The table below lists the density of states near the Fermi level and work function of 7 films with (110) faces that contain indium, all calculated with HSE06 in the unnamed plane-wave code. Note for reference: the atomic positions and cells were relaxed with r2SCAN before these calculations were run.

```
crystal        crystal structure    film  DOS within 0.2 eV of the Fermi level (states/eV per atom)  work function (eV)
Zr3AlIn2(110)             P4/mmm   4.4 Å                                                       1.35               3.690
V2In(110)                 I4/mmm   6.7 Å                                                       0.49               4.517
InAu3Sb2(110)             I4/mmm  11.2 Å                                                       0.37               4.656
La2GaIn(110)              P4/mmm  10.7 Å                                                       0.60               2.921
InAs(110)              rock salt  16.0 Å                                                       0.45               4.738
In2Ir(110)          antifluorite   4.5 Å                                                       0.49               4.242
Nb8In(110)                I4/mmm   6.9 Å                                                       1.10               4.528
```

For the work function, the extremes are InAs(110) (4.738 eV) and La2GaIn(110) (2.921 eV), the former being the largest and the latter the smallest. As a general trend, a crystal with a higher density of states near the Fermi level tends to have a smaller work function. The trend does not hold for Nb8In(110) and In2Ir(110). Although the density of states near the Fermi level of Nb8In(110) is higher (1.10 states/eV per atom against 0.49 states/eV per atom), its work function of 4.528 eV is larger than the 4.242 eV of In2Ir(110).